# Calculated values of phonon-limited resistivity at 300 K, electron mean free path at 300 K, elastic constant C11 and lattice parameter a across crystals of space group P6_3/mmc that contain carbon

Below we give the phonon-limited resistivity at 300 K, electron mean free path at 300 K, elastic constant C11 and lattice parameter a for 12 crystals of space group P6_3/mmc that contain carbon, as calculated with PBEsol in the unnamed code.

```
crystal    resistivity from phonons at 300 K (μΩ cm)  electron mean free path at 300 K (nm)  C11 (GPa)  a (Å)
V2SnC                                          24.35                                      5     232.40   3.08
Zr2HfC                                         27.18                                      8     270.24   3.25
Zr2GaC                                         24.93                                      8     280.05   3.30
Nb2SnC                                         14.76                                      8     282.47   3.23
Hf2GaC                                         17.38                                     11     309.55   3.25
Nb2AlC                                         16.22                                      9     336.42   3.09
Nb2GaC                                         21.08                                      7     336.47   3.12
Hf2RuC                                         35.39                                      3     340.38   3.17
TiNb2AlC2                                      20.57                                     10     368.68   3.08
Ti3AlC2                                        16.16                                     12     374.62   3.05
Ti3GaC2                                        17.45                                     11     380.25   3.06
TiAlMo2C2                                      44.34                                      4     410.52   2.97
```

Of all entries, TiAlMo2C2 shows the highest elastic constant C11, at 410.52 GPa, while V2SnC shows the lowest elastic constant C11, at 232.40 GPa. The elastic constant C11 and the lattice parameter a run in opposite directions: where the elastic constant C11 is higher, the lattice parameter a is usually smaller. One exception is Hf2GaC: its elastic constant C11 is higher than that of V2SnC (309.55 GPa against 232.40 GPa), yet its lattice parameter a is larger (3.25 Å against 3.08 Å). Averaged over the 4 crystals that contain titanium, the elastic constant C11 is 383.52 GPa. The other crystals give a mean of 298.50 GPa.